Calculations with PBE in GPAW 26.7.0 provided the band gaps of 6 crystals that contain aluminium, which are summarized in the table below. These calculations start from structures that had previously been relaxed with PBEsol. Only the mean atomic mass is not a calculated quantity here. It is fixed by the formula.

| crystal | structure | mean atomic mass (u) | band gap (eV) |
|---|---|---|---|
| AlGaIn4Sb6 | Cm | 107.2 | 0.000 |
| Al2CoNi | P2_1 | 42.9 | 0.000 |
| AlIn3N4 | P3m1 | 53.4 | 0.274 |
| Al4Ga4SbP7 | Pm | 45.3 | 0.582 |
| ScAlIn2O6 | R3 | 39.8 | 2.769 |
| AlGaO3 | R-3c | 28.9 | 3.074 |

There is a general tendency for the band gap to be smaller in crystals whose mean atomic mass is higher. Not every pair follows the rule. For AlIn3N4 the mean atomic mass is 53.4 u and for Al2CoNi it is 42.9 u, yet the band gap of AlIn3N4 (0.274 eV) is larger than that of Al2CoNi (0.000 eV).